**Computed effective hole mass and mean nearest-neighbour distance: crystals that contain carbon**

We calculated the effective hole mass and mean nearest-neighbour distance for 8 crystals that contain carbon and collected the results in the table below. The method was rSCAN, and the program was VASP 6.6.1.

```
crystal,structure,hole mass (mₑ),mean nearest-neighbour distance (Å)
Li2MgC2O6,R-3,3.991,1.4836
Ti3Si5C8,P-4,1.563,1.9165
TiSiC2,P-4m2,1.229,1.9390
HfSiC2,P3m1,1.044,1.9434
Hf3Si5C8,P-4,0.885,1.9495
Zr3Si5C8,P-4,0.815,1.9538
SiC,zinc blende,0.480,1.8831
Tl2CO3,P6_3/mcm,0.399,1.8208
```

We also compared the effective hole mass with the mean nearest-neighbour distance, but in this table the two showed no clear relation.